This table covers 16 crystals of space group P3m1. It gives their effective hole mass, minimum direct gap and effective electron mass, calculated with GLLB-SC. The program was GPAW 26.7.0. The atomic positions and cells were relaxed with rev-vdW-DF2 before this step. The mass column needs no calculation. The formula fixes it.

| crystal | hole mass (mₑ) | minimum direct gap (eV) | electron mass (mₑ) | mean atomic mass (u) |
|---|---|---|---|---|
| Ge2SbAsTe5 | 0.05 | 0.4 | 0.09 | 108.9 |
| GeBiSb3Te7 | 0.05 | 0.4 | 0.13 | 128.3 |
| YGe2SbTe5 | 0.17 | 0.9 | 0.29 | 110.4 |
| Ge2SbAsSe5 | 0.18 | 0.4 | 0.41 | 81.9 |
| GeBi3SbSe7 | 0.20 | 0.6 | 0.17 | 114.5 |
| Zr2SeS3 | 0.39 | 2.0 | 0.66 | 59.6 |
| Zr3Hf2Se3S7 | 0.40 | 1.8 | 0.71 | 72.8 |
| PtAsF | 0.48 | 2.1 | 0.71 | 96.3 |
| ZnPbSe2 | 0.59 | 1.6 | 0.43 | 107.6 |
| Sn2SeS3 | 0.61 | 1.8 | 0.38 | 68.8 |
| ZrSn2SeS5 | 0.62 | 1.9 | 0.54 | 63.1 |
| Mo2SeS3 | 0.86 | 1.6 | 0.63 | 61.2 |
| WMoSe3S | 0.91 | 1.2 | 0.73 | 91.5 |
| Mo2Te3S | 1.29 | 0.6 | 0.77 | 101.1 |
| PtSn2SeS5 | 1.53 | 1.9 | 0.40 | 74.6 |
| Mo4Te7Se | 1.65 | 0.8 | 0.78 | 113.0 |

Crystals that contain molybdenum: 4 entries, mean effective hole mass 1.18 mₑ. All others: mean effective hole mass 0.44 mₑ. In most cases a larger effective electron mass goes with a larger effective hole mass. This is a tendency, not a law.

An exception: Zr3Hf2Se3S7 has a larger effective electron mass than PtSn2SeS5 (0.71 mₑ against 0.40 mₑ). Its effective hole mass is smaller all the same (0.40 mₑ against 1.53 mₑ). Likewise, the effective electron mass of Zr2SeS3, 0.66 mₑ, is larger than that of Sn2SeS3, 0.38 mₑ. The effective hole mass of Zr2SeS3 is smaller, however: 0.39 mₑ compared with 0.61 mₑ.